For 6 crystals that contain indium I ran PBE+D3 calculations in CP2K 2026.2. The table shows the resulting band gaps. The crystal structures come from a prior PBE relaxation. The average atomic mass is fixed by the formula, so it doesn't depend on the calculations.

```
crystal,band gap (eV),mean atomic mass (u)
CsInSO (Pmm2),0.19,73.9
GaIn4As3P2 (Imm2),0.00,81.6
AlGa4In3Sb8 (Pm),0.00,101.5
GaInBi2 (P3m1),0.00,150.6
GaIn4P5 (R3m),0.34,68.4
AlGaIn2O6 (P-6m2),1.57,42.2
```

In general, the band gap goes down as the mean atomic mass goes up. Where the mean atomic mass is higher, the band gap tends to be smaller. PBE+D3 usually gives smaller band gaps than experiment.